C-axis Drude plasma energy, Fermi velocity and minimum optical phonon frequency of crystals of three elements

Using PBEsol in VASP 6.6.1, the c-axis Drude plasma energy, Fermi velocity and minimum optical phonon frequency were calculated for 6 crystals of three elements, and the results are tabulated below.

| crystal | c-axis Drude plasma energy (eV) | mean Fermi velocity (×10⁵ m/s) | min. optical phonon at Γ (cm⁻¹) |
|---|---|---|---|
| TiNbN (P3m1) | 2.75 | 2.9 | 175.59 |
| TaCu2Rh (P4/mmm) | 3.68 | 2.9 | 127.00 |
| Ti2RuMo (P4/mmm) | 6.39 | 5.3 | 147.35 |
| NbCo2Mo (P4mm) | 4.50 | 2.9 | 152.55 |
| TiAlCu2 (P4mm) | 5.13 | 3.6 | 179.40 |
| AgPdSn2 (P-3m1) | 5.88 | 9.9 | 91.64 |

On the whole, the Fermi velocity rises with the c-axis Drude plasma energy. For Ti2RuMo and AgPdSn2 the order is different: Ti2RuMo has the higher c-axis Drude plasma energy (6.39 eV versus 5.88 eV), while its Fermi velocity (5.3 ×10⁵ m/s) is lower than that of AgPdSn2 (9.9 ×10⁵ m/s).